Calculated effective hole mass, effective electron mass and elastic constant C11 of crystals that contain zinc

For 14 crystals that contain zinc, the effective hole mass, effective electron mass and elastic constant C11 were calculated with PBEsol, using GPAW, and are collected in the table that follows.

| crystal | structure | hole mass (mₑ) | electron mass (mₑ) | C11 (GPa) |
|---|---|---|---|---|
| Li6ZnS4 | P6_3mc | 0.688 | 0.35 | 60 |
| MgZn2HgS4 | P3m1 | 0.420 | 0.15 | 95 |
| Zn6TeS5 | P31m | 0.386 | 0.16 | 117 |
| MgZnSe2 | P6_3mc | 0.330 | 0.13 | 84 |
| MgZn2BeTe4 | P3m1 | 0.323 | 0.13 | 77 |
| ZnSe | P6_3mc | 0.251 | 0.10 | 107 |
| MgZnCdTe3 | P3m1 | 0.233 | 0.10 | 66 |
| ZnSe | zinc blende | 0.220 | 0.09 | 89 |
| Zn3TeSe2 | I-4m2 | 0.201 | 0.09 | 104 |
| Zn4Te3Se | P-43m | 0.183 | 0.09 | 74 |
| Zn2CdTe2Se | I-4m2 | 0.164 | 0.07 | 84 |
| ZnCdTe2 | P-4m2 | 0.160 | 0.07 | 75 |
| ZnHgS2 | R3m | 0.159 | 0.06 | 96 |
| NaZnP | half-Heusler | 0.147 | 0.06 | 112 |

Among these crystals, Zn6TeS5 has the highest elastic constant C11 and Li6ZnS4 the lowest. No consistent connection between the effective electron mass and the elastic constant C11 can be discerned in these data. Grouping the table, we obtain a mean elastic constant C11 of 75 GPa for the 3 crystals that contain cadmium and of 92 GPa for all others.